### The minimum direct gaps of crystals of space group I-4m2

Collected here are the minimum direct gaps of 9 crystals of space group I-4m2, as obtained from HSE06@PBE calculations in GPAW. All calculations start from structures relaxed earlier with PBE. As for the mean atomic mass, it follows from the formula rather than from the calculations.

| crystal | minimum direct gap (eV) | mean atomic mass (u) |
|---|---|---|
| Cd3Te2S | 1.163 | 104.1 |
| Al3Sb2As | 1.532 | 66.6 |
| MgCd2S3 | 2.566 | 57.6 |
| Al2GaAs2P | 2.034 | 50.8 |
| Si2Ge | 1.170 | 42.9 |
| CsAlH4 | 5.594 | 27.3 |
| RbAlH4 | 5.405 | 19.4 |
| KAlH4 | 5.125 | 11.7 |
| NaAlH4 | 3.210 | 9.0 |

At one end of the range lies CsAlH4, with a minimum direct gap of 5.594 eV. At the other lies Cd3Te2S, with 1.163 eV. Where the minimum direct gap is larger, the mean atomic mass is mostly lower. Compared with NaAlH4, CsAlH4 has the larger minimum direct gap (5.594 eV against 3.210 eV). Even so, its mean atomic mass is higher: 27.3 u against 9.0 u.